**Results: density, volume per atom and formation energy of crystals of space group P3m1**

In the table, 9 crystals of space group P3m1 are listed together with their density, volume per atom and formation energy, obtained from PBE+D3(BJ) calculations performed in VASP.

| crystal | density (g/cm³) | volume per atom (Å³) | formation energy (eV/atom) |
|---|---|---|---|
| Ga2Tl2Se3S | 6.34 | 26.744 | -0.3255 |
| TaBrN | 8.88 | 17.135 | -0.5127 |
| SnTeSeO8 | 4.34 | 15.775 | -0.7879 |
| VW3Se7S | 8.48 | 19.369 | -0.6340 |
| AgAuBr2 | 7.31 | 26.381 | -0.1672 |
| Ga2Tl2TeSe3 | 6.63 | 28.586 | -0.2571 |
| In8Te3Se3S2 | 5.40 | 30.800 | -0.3979 |
| NbSbBr | 7.07 | 23.046 | -0.3812 |
| Sc8TeSe3 | 4.45 | 22.510 | -0.9352 |

The lowest formation energy was calculated for Sc8TeSe3, -0.9352 eV/atom, whereas AgAuBr2 reaches the highest formation energy in the set, -0.1672 eV/atom. In general, the volume per atom is larger where the formation energy is higher. Compare AgAuBr2 and In8Te3Se3S2: the formation energy is higher for AgAuBr2 (-0.1672 eV/atom against -0.3979 eV/atom), whereas the volume per atom of AgAuBr2 is smaller (26.381 Å³ against 30.800 Å³). This does not follow the tendency.